Calculations with r2SCAN+rVV10 in VASP 6.6.1 gave the volume per atom, density of states near the Fermi level and density of the 11 crystals that contain aluminium listed here.

```
crystal             volume per atom (Å³)  DOS within 0.2 eV of the Fermi level (states/eV per atom)  density (g/cm³)
AlRu2W (Heusler)                   14.08                                                        1.0            12.18
AlPbTe3 (P-31m)                    31.63                                                        0.6             6.48
TiNbAl2 (P4/mmm)                   16.28                                                        0.6             4.97
BaAl2PbO6 (P4/mmm)                 10.99                                                        0.5             7.47
Al4CoNi2Ir (Pmmm)                  12.04                                                        0.4             8.22
Al3Ag (Cu3Au type)                 16.31                                                        0.3             4.81
AlCuAg2 (I-4m2)                    14.95                                                        0.3             8.50
Sc2AlBi3 (P-6m2)                   27.21                                                        0.3             7.56
Al2PN (P-3m1)                      11.57                                                        0.3             3.55
AlAg (P-3m1)                       16.34                                                        0.3             6.85
Al2AuPd (Heusler)                  14.91                                                        0.2             9.95
```

Comparing volume per atom with density for these crystals gave no clear tendency in either direction. Each density was computed from two quantities, the mean atomic mass in u and the volume per atom in Å³. Their quotient, multiplied by 1.6605, gave the density in g/cm³. At 31.63 Å³, AlPbTe3 showed the largest volume per atom of the table. BaAl2PbO6 showed the smallest volume per atom, at 10.99 Å³.